## Volume per atom and density calculated for crystals of three elements

We calculated the volume per atom and density of 20 crystals of three elements with PBE, using VASP, and collect the results in the table below. The column for the mean atomic mass contains values derived from the chemical formulae, not from the calculations.

| crystal | structure | volume per atom (Å³) | mean atomic mass (u) | density (g/cm³) |
|---|---|---|---|---|
| K4NaCl5 | R-3m | 30.439 | 35.7 | 1.95 |
| BaSrMg2 | Cm | 38.999 | 68.4 | 2.91 |
| Ca2Br2O | Cmmm | 24.134 | 51.2 | 3.52 |
| AlGaO3 | Cc | 13.227 | 28.9 | 3.63 |
| Sc3GaO6 | R3 | 11.494 | 30.1 | 4.34 |
| Li2PdI6 | I4/mmm | 36.347 | 98.0 | 4.48 |
| B2AsN | P3m1 | 9.913 | 27.6 | 4.63 |
| Li3SbTe4 | Cmmm | 25.893 | 81.6 | 5.23 |
| InB3Sb4 | Pm | 22.165 | 79.3 | 5.94 |
| GeSnO2 | R-3m | 15.076 | 55.8 | 6.15 |
| BeAu4Se6 | R-3m | 26.913 | 115.5 | 7.13 |
| SnPb3Te4 | Cmmm | 34.816 | 156.3 | 7.46 |
| FeCoB | Amm2 | 8.845 | 41.9 | 7.86 |
| Pb2Sb2O7 | Fd-3m | 14.546 | 70.0 | 7.99 |
| CuBiO2 | P4mm | 15.083 | 76.1 | 8.38 |
| Hg5SeS4 | Immm | 22.249 | 121.0 | 9.03 |
| Ta2NbN3 | P-62m | 11.531 | 82.8 | 11.92 |
| TaIrSi2 | Pmn2_1 | 14.530 | 107.3 | 12.27 |
| Hf6TaC7 | R-3m | 12.332 | 95.4 | 12.85 |
| PdRuOs4 | Cmme | 14.866 | 161.4 | 18.03 |

A higher mean atomic mass is, for most of the crystals, accompanied by a higher density. This trend is not without exceptions. Li2PdI6 has a higher mean atomic mass than FeCoB (98.0 u against 41.9 u), yet its density is lower (4.48 g/cm³ against 7.86 g/cm³). Because density is the ratio of mean atomic mass to volume per atom, Li2PdI6 can be less dense than FeCoB while having the heavier atoms. Its atoms take up more room (36.347 Å³ compared with 8.845 Å³), and this fully explains the difference. With a density of 18.03 g/cm³, PdRuOs4 stands at the upper end of the range, while K4NaCl5, at 1.95 g/cm³, marks the lower end. The mean atomic mass of Li3SbTe4 (81.6 u) is close to that of Ta2NbN3 (82.8 u), while the density of Li3SbTe4 (5.23 g/cm³) departs clearly from that of Ta2NbN3 (11.92 g/cm³). The 3 crystals that contain tantalum have a mean density of 12.35 g/cm³, compared with 6.39 g/cm³ for the remaining crystals.